We calculated mean nearest-neighbour distance and Fermi velocity for 8 crystals of space group P-6m2 with rev-vdW-DF2, using VASP. The table gives the results. Unlike the other columns, the mean atomic mass comes from the formula alone.

| crystal | mean nearest-neighbour distance (Å) | mean Fermi velocity (×10⁵ m/s) | mean atomic mass (u) |
|---|---|---|---|
| FeBN2 | 1.6295 | 3.10 | 23.7 |
| CoBN2 | 1.6292 | 5.49 | 24.4 |
| RuBPN | 1.8637 | 3.05 | 39.2 |
| ZnSnN2 | 2.0334 | 2.90 | 53.0 |
| SiPbN2 | 2.0488 | 4.38 | 65.8 |
| In2PN | 2.3023 | 2.24 | 68.7 |
| TiTaSi2 | 2.6622 | 6.24 | 71.2 |
| CuAu2Sn | 2.6678 | 9.25 | 144.0 |

The mean atomic mass and the mean nearest-neighbour distance largely follow each other: a higher mean atomic mass usually comes with a larger mean nearest-neighbour distance. Against this tendency, CoBN2 has a higher mean atomic mass than FeBN2 (24.4 u against 23.7 u) and still a smaller mean nearest-neighbour distance (1.6292 Å against 1.6295 Å). Of the crystals listed, CuAu2Sn has the largest mean nearest-neighbour distance (2.6678 Å) and CoBN2 the smallest mean nearest-neighbour distance (1.6292 Å).